**Point defects in crystals that contain cobalt, calculated maximum atomic spin moment and density of states near the Fermi level**

Below are 10 point defects in crystals that contain cobalt with their maximum atomic spin moment and density of states near the Fermi level. Each value was computed in GPAW at the PBEsol level.

| crystal | crystal structure | defect | max. spin moment of an atom (μB) | DOS within 0.4 eV of the Fermi level (states/eV per atom) |
|---|---|---|---|---|
| Mn2CoNiSb2 | R3m | Bi-doped, cell of 24 atoms | 3.341 | 0.4 |
| Fe2Co3Ni3 | P4mm | 25% Ru | 2.793 | 1.1 |
| MnCo4Ni3 | P-4m2 | 25% Fe | 2.681 | 1.2 |
| MnFeCo3Ni3 | P4mm | 16.7% Ir | 2.648 | 1.1 |
| FeCo7 | P4/mmm | 7.14% Au | 2.478 | 1.1 |
| Co | fcc | 6.25% Ni | 1.669 | 1.1 |
| Co3Sn2S2 | R-3m | Sb-doped, cell of 28 atoms | 0.351 | 0.6 |
| Al2CoIr | P4/mmm | 12.5% Ga | 0.298 | 0.3 |
| TaCo2 | cubic Laves | Mo-doped, cell of 24 atoms | 0.102 | 1.4 |
| Al4CoCu2Ir | P4mm | 25% Ge | 0.000 | 0.4 |

Sorting by density of states near the Fermi level does not sort the maximum atomic spin moment in any clear way. The maximum atomic spin moment spans from 0.000 μB for Al4CoCu2Ir with 25% Ge to 3.341 μB for Bi-doped Mn2CoNiSb2.